This table collects 13 point defects in crystals that contain niobium. Their density of states near the Fermi level, change in volume per atom and distance to the site's neighbours were calculated with VASP 6.6.1 at the PBE level.

```
crystal      crystal structure                      defect  DOS within 0.4 eV of the Fermi level (states/eV per atom)  change in volume (%)  mean distance to neighbours (Å)
Ta2NbN3                    P-6                      25% Zr                                                      0.139                  1.61                             2.13
TaNbAl6                   C2/m                    5.56% Ge                                                      0.226                  0.10                             2.84
TaNb2N3                  P-6m2                     16.7% C                                                      0.263                  0.86                             2.23
HfNbCN                  P4/mmm                       25% P                                                      0.287                  6.38                             2.47
Ta3Nb3As2P4                 Cm                    16.7% Hf                                                      0.289                  1.03                             2.61
TiTaNbAl9                 Fmm2  Zn-doped, cell of 36 atoms                                                      0.299                 −0.02                             2.83
ZrNb3C4                   R-3m  Hf-doped, cell of 32 atoms                                                      0.335                  0.61                             2.28
TiNbAlC                  P-3m1                      25% Zr                                                      0.363                  2.14                             2.26
Hf2TiNbN4                 P2/m  Zr-doped, cell of 32 atoms                                                      0.391                  0.23                             2.24
HfNbO4                   P-4m2  Si-doped, cell of 24 atoms                                                      0.412                 −2.31                             1.69
TaNbC                     P3m1                    16.7% Hf                                                      0.419                  1.13                             2.26
TaNb2CN2                  P3m1   B-doped, cell of 24 atoms                                                      0.454                  0.92                             2.26
Sc2Nb2BC                    Cm   P-doped, cell of 24 atoms                                                      0.617                  3.07                             2.46
```

Among the crystals in the table, P-doped Sc2Nb2BC has the highest density of states near the Fermi level at 0.617 states/eV per atom, and Ta2NbN3 with 25% Zr has the lowest at 0.139 states/eV per atom. For these crystals, distance to the site's neighbours and density of states near the Fermi level vary largely independently of each other. If you split the table, the 6 crystals that contain carbon come to a mean density of states near the Fermi level of 0.412 states/eV per atom, compared with 0.288 states/eV per atom for the rest.